This table collects LAK results for the maximum atomic spin moment and density of states near the Fermi level of 9 crystals of three elements. I performed the calculations with VASP. The structures used here had been relaxed beforehand with PBEsol, a different method. I list the mean atomic mass for reference. It follows from the chemical formula rather than from the calculations.

| crystal | mean atomic mass (u) | max. spin moment of an atom (μB) | DOS within 0.2 eV of the Fermi level (states/eV per atom) |
|---|---|---|---|
| Mg4ReN4 (P-43m) | 37.7 | 0.0 | 0.7 |
| VPbO4 (Cmmm) | 53.7 | 1.0 | 0.0 |
| Ni2PdPt (Cmmm) | 104.7 | 1.0 | 0.9 |
| CoNiW2 (P4/mmm) | 121.3 | 1.8 | 0.7 |
| Co3Ni2Pt3 (Pmm2) | 109.9 | 2.2 | 0.8 |
| LaMn2Si2 (I4/mmm) | 61.0 | 2.5 | 0.6 |
| FeCoNi2 (R-3m) | 58.0 | 2.9 | 0.8 |
| Fe2Pd3Pt3 (P4mm) | 127.0 | 3.6 | 0.5 |
| MnPtSn (half-Heusler) | 122.9 | 4.0 | 0.5 |

I observe a tendency for the mean atomic mass to increase along with the maximum atomic spin moment, with some exceptions. Compare FeCoNi2 and CoNiW2. The maximum atomic spin moment of FeCoNi2 is larger (2.9 μB against 1.8 μB), but its mean atomic mass is lower (58.0 u against 121.3 u), contrary to the tendency. In terms of maximum atomic spin moment, MnPtSn (4.0 μB) and Mg4ReN4 (0.0 μB) mark the two ends of the set.